## Rhodium vacancies in crystals that contain rhodium and their outward shift of the neighbours and maximum shift of a host atom

For 7 rhodium vacancies in crystals that contain rhodium I have computed the outward shift of the neighbours and maximum shift of a host atom with PBEsol, using Quantum ESPRESSO. The results are collected in the table below.

```
crystal	crystal structure	defect	mean outward shift of neighbours (Å)	max. shift of a host atom (Å)
Al2CuRh	Pmm2	Rh vacancy (site 3 of 3), cell of 23 atoms	-0.101	0.12
LiHf2InRh4	R-3m	Rh vacancy (next to 4 Hf, 1 In, 3 Li and 6 Rh), cell of 31 atoms	-0.013	0.13
YRh2	cubic Laves	Rh vacancy, cell of 23 atoms	-0.005	0.03
LaRh3B2	P6/mmm	Rh vacancy, cell of 35 atoms	0.021	0.08
PtRhO4	Cmmm	Rh vacancy, cell of 23 atoms	0.022	0.07
LiAl2Rh	I4/mmm	Rh vacancy, +2% biaxial strain in the (001) plane, cell of 31 atoms	0.046	0.06
BaRh2	cubic Laves	Rh vacancy, cell of 23 atoms	0.126	0.17
```

Between maximum shift of a host atom and outward shift of the neighbours the table shows no evident connection.